**Formation energy, volume per atom and density of states near the Fermi level computed for a set of crystals that contain bismuth**

Below are the formation energy, volume per atom and density of states near the Fermi level of 14 crystals that contain bismuth. They were calculated with Quantum ESPRESSO, using PBE.

```
crystal       structure  formation energy (eV/atom)  volume per atom (Å³)  DOS within 0.2 eV of the Fermi level (states/eV per atom)
VBiN2F2            Cmmm                       -0.81                 14.25                                                      0.372
Be3BiP             Pmm2                        0.20                 16.46                                                      0.165
InNi2Bi          Pmn2_1                        0.00                 17.86                                                      0.674
Au2Bi       cubic Laves                       -0.05                 22.02                                                      0.236
VMnBi2            P-3m1                        0.29                 23.13                                                      0.924
PdBi          NiAs type                       -0.30                 23.19                                                      0.488
LiBiSe3            R-3c                       -0.24                 25.80                                                      0.600
Cd2BiTe6N          P31m                        0.18                 28.63                                                      0.483
Sr2GaCdBi4        I-4m2                       -0.44                 31.23                                                      0.300
GePbBiP             R3m                        0.32                 32.01                                                      0.391
Sr2InCdBi4        I-4m2                       -0.45                 32.11                                                      0.291
Cd2BiAsTe6         P31m                       -0.06                 32.56                                                      0.577
BaCaBi2Sb2           Cm                       -0.52                 35.47                                                      0.492
Ga2InBi3           P3m1                        0.02                 35.66                                                      0.136
```

The calculated volume per atom was largest for Ga2InBi3 (35.66 Å³) and smallest for VBiN2F2 (14.25 Å³). In these results, formation energy and volume per atom did not appear to be related in any clear way. The mean volume per atom was 31.13 Å³ for the 4 crystals that contain cadmium, and 24.59 Å³ for the rest.